## On the defect formation energy, maximum shift of a host atom and gap between filled and empty levels of point defects in crystals that contain tellurium

Each of the 13 point defects in crystals that contain tellurium in the table has been treated with r2SCAN in VASP, and the defect formation energy, maximum shift of a host atom and gap between filled and empty levels given there are the results of these calculations.

```
crystal      crystal structure                                                       defect  defect formation energy (eV)  max. shift of a host atom (Å)  gap between filled and empty levels (eV)
Ba2ZrTe2S2              I4/mmm                            Te interstitial, cell of 36 atoms                          1.56                          1.335                                       0.4
MgZn2Te3                  Imm2         Te vacancy (next to 2 Mg and 2 Zn), cell of 29 atoms                          3.52                          1.004                                       2.0
Mg2Cd2TeSe3               Pmm2                          Cd-on-Te antisite, cell of 32 atoms                          3.24                          0.843                                       1.1
BiSbTe2Se                    –            Te vacancy (site 3 of 4), sheet, cell of 19 atoms                          1.60                          0.411                                       0.6
BiSbTe3                      –  Te vacancy (next to 2 Bi and 1 Sb), sheet, cell of 19 atoms                          1.45                          0.365                                       0.7
NaSbTe2                   R-3m                            Cu interstitial, cell of 29 atoms                          1.38                          0.286                                       0.0
GaCuTe2                  I-42d                            Ga interstitial, cell of 33 atoms                          2.13                          0.236                                       0.0
Zn4Te2SeS                P-42m                           Te-on-S antisite, cell of 32 atoms                          0.64                          0.235                                       1.6
ZnCd2HgTe4                P3m1                          Hg-on-Zn antisite, cell of 32 atoms                          0.61                          0.158                                       0.5
ZnCd3Te4                 P-43m                          Cd-on-Zn antisite, cell of 32 atoms                         -0.03                          0.156                                       1.3
Zn3Te2Se                  P3m1            Se-on-Te antisite (site 1 of 2), cell of 24 atoms                         -0.51                          0.153                                       1.1
Sn3TeSe2                  Immm                          Se-on-Te antisite, cell of 30 atoms                         -0.37                          0.133                                       0.1
Ge7Te6Se                    R3            Se-on-Te antisite (site 1 of 2), cell of 28 atoms                         -0.24                          0.128                                       0.6
```

Broadly speaking, maximum shift of a host atom and defect formation energy move together: the crystals whose maximum shift of a host atom is larger mostly show a higher defect formation energy. Counter to this trend, the maximum shift of a host atom of the Te interstitial in Ba2ZrTe2S2 (1.335 Å) is larger than that of the Cd-on-Te antisite in Mg2Cd2TeSe3 (0.843 Å), and yet the defect formation energy of the Te interstitial in Ba2ZrTe2S2 (1.56 eV) is lower than that of the Cd-on-Te antisite in Mg2Cd2TeSe3 (3.24 eV). Within this set, the Te interstitial in Ba2ZrTe2S2 shows the largest maximum shift of a host atom and the Se-on-Te antisite in Ge7Te6Se the smallest. Defect energies in this section are for neutral defects, with atoms exchanged with the pure elements.